### Crystals that contain lithium: static permittivity and electronic permittivity

Here, 15 crystals that contain lithium are listed with their static permittivity and electronic permittivity. Each value was computed with LDA in VASP.

```
crystal                    static relative permittivity  electronic relative permittivity
Li2HfMoO6 (R-3)                                   73.79                               6.2
Li2TaNbO6 (R3)                                    39.87                               5.5
LiNbO3 (R3c)                                      39.16                               5.6
LiTaO3 (R3c)                                      38.12                               5.2
Li2NbBiO6 (R3)                                    19.20                               5.6
Li2HfO3 (C2/m)                                    16.32                               3.8
Li3ClO (Pm-3m)                                    15.00                               3.3
BaLiH3 (cubic perovskite)                         13.12                               5.5
LiAlO2 (R-3m)                                     10.76                               3.0
BaLiTeF (P4/nmm)                                  10.57                               4.9
Cs2LiYF6 (Fm-3m)                                   9.02                               2.6
LiSi2N3 (Cmc2_1)                                   8.58                               4.3
Li3PSe2S2 (Fmm2)                                   7.53                               5.1
Li3PS4 (I-42m)                                     6.80                               4.5
LiF (zinc blende)                                  4.03                               1.9
```

The electronic permittivity ranges from 1.9 for LiF to 6.2 for Li2HfMoO6. In most cases, a higher static permittivity goes with a higher electronic permittivity. Comparing Li3ClO and Li3PSe2S2 shows an exception. The static permittivity is higher for Li3ClO (15.00) than for Li3PSe2S2 (7.53). The electronic permittivity, however, is lower for Li3ClO (3.3) than for Li3PSe2S2 (5.1). A mean electronic permittivity of 3.1 is found for the 3 crystals that contain fluorine. The remaining crystals give a mean of 4.8. Compare LiAlO2 and BaLiTeF. Their static permittivity is almost the same, 10.76 and 10.57. Their electronic permittivity is not, with 3.0 for LiAlO2 and 4.9 for BaLiTeF.